Results for crystals that contain tellurium: mean nearest-neighbour distance and Young's modulus

The table below lists the mean nearest-neighbour distance and Young's modulus of 9 crystals that contain tellurium, calculated with LDA in CP2K.

| crystal | structure | mean nearest-neighbour distance (Å) | Young's modulus (GPa) |
|---|---|---|---|
| GeTe | Pnma | 2.89 | 103 |
| PbTe | rock salt | 3.18 | 77 |
| Sb4TeSe5 | Cm | 2.83 | 69 |
| SnSb2Te2Se2 | R-3m | 2.94 | 61 |
| Ga4TeSe2S | P3m1 | 2.44 | 48 |
| GeSn2Te2Se2 | C2/m | 2.82 | 44 |
| GaInTeSe | P3m1 | 2.61 | 42 |
| InGeTe3 | P-31m | 2.61 | 40 |
| CuTe | Pmmn | 2.58 | 37 |

The data suggest that mean nearest-neighbour distance and Young's modulus are linked, in the sense that a higher Young's modulus is mostly found together with a larger mean nearest-neighbour distance. A counterexample is provided by InGeTe3 and Ga4TeSe2S. The former has the larger mean nearest-neighbour distance, 2.61 Å as opposed to 2.44 Å, but the lower Young's modulus, 40 GPa as opposed to 48 GPa.